### Ionisation energy and minimum direct gap of films with (001) faces

The table lists the ionisation energy and minimum direct gap of 14 films with (001) faces, calculated with PBEsol in CP2K 2026.2. The geometries used here come from a relaxation with r2SCAN.

```
crystal         crystal structure              film  ionisation energy (eV)  minimum direct gap (eV)
BaCuO2(001)                  Cmcm             4.0 Å                     3.8                    0.640
RuS2(001)                    Pa-3             5.6 Å                     5.1                    0.843
Hf2N2O(001)                  C2/c             4.8 Å                     2.6                    0.942
Si3Ge2(001)                  C2/m  16.1 Å, H-capped                     4.7                    0.948
SiGe2(001)                   C2/c   6.5 Å, H-capped                     4.3                    1.117
BaO2(001)                  I4/mmm            16.9 Å                     4.4                    2.137
BaTeO3(001)                P2_1/m            13.5 Å                     5.0                    2.740
ZnSi2SnO6(001)               C2/c            10.2 Å                     6.0                    2.823
SiGeO4(001)               P-42_1m             5.6 Å                     8.2                    3.108
CaMoO4(001)                I4_1/a            11.3 Å                     7.6                    3.268
NbAlO4(001)                  C2/m             6.2 Å                     6.9                    3.631
MgHf2O5(001)                 Cmcm            10.4 Å                     5.4                    3.863
HfO2(001)                P4_2/mnm             9.6 Å                     6.0                    3.975
YNbO4(001)                   P2/c             5.3 Å                     7.4                    4.059
```

Minimum direct gap: maximum 4.059 eV (YNbO4(001)), minimum 0.640 eV (BaCuO2(001)). In most cases, the crystal with the larger minimum direct gap also has the higher ionisation energy.

An exception: the minimum direct gap of HfO2(001) is larger than that of SiGeO4(001) (3.975 eV against 3.108 eV), but its ionisation energy is lower (6.0 eV against 8.2 eV). Average minimum direct gap of the 11 crystals that contain oxygen: 2.835 eV. Of the others: 0.969 eV.